**The shear modulus and density of crystals that contain tantalum**

For a first look at crystals that contain tantalum, the table shows the shear modulus and density of 8 of them, as calculated with r2SCAN in the unnamed plane-wave code. You do not need a calculation for the mean atomic mass: it comes straight from the formula.

```
crystal	structure	mean atomic mass (u)	shear modulus (GPa)	density (g/cm³)
Ta3Mo3C5N	P2	75.40	206	11.6
TaWSi4	C2/m	79.52	180	9.5
Sr2TiTaNi2As4	C222	82.11	29	6.6
TaAlO4	I4_1/amd	45.32	103	7.1
TaSi2	P6_222	79.04	157	9.1
Ta2Re3	R-3m	184.11	157	19.2
Hf3TaSiC	Aem2	126.09	124	13.1
ScTaO4	Pnc2	48.32	79	6.9
```

Crystals with a higher density mostly have a higher shear modulus as well. The trend is not followed by Ta2Re3 and Ta3Mo3C5N. The density of Ta2Re3 is higher (19.2 g/cm³, against 11.6 g/cm³ for Ta3Mo3C5N), while the shear modulus of Ta2Re3, at 157 GPa, is lower than the 206 GPa of Ta3Mo3C5N.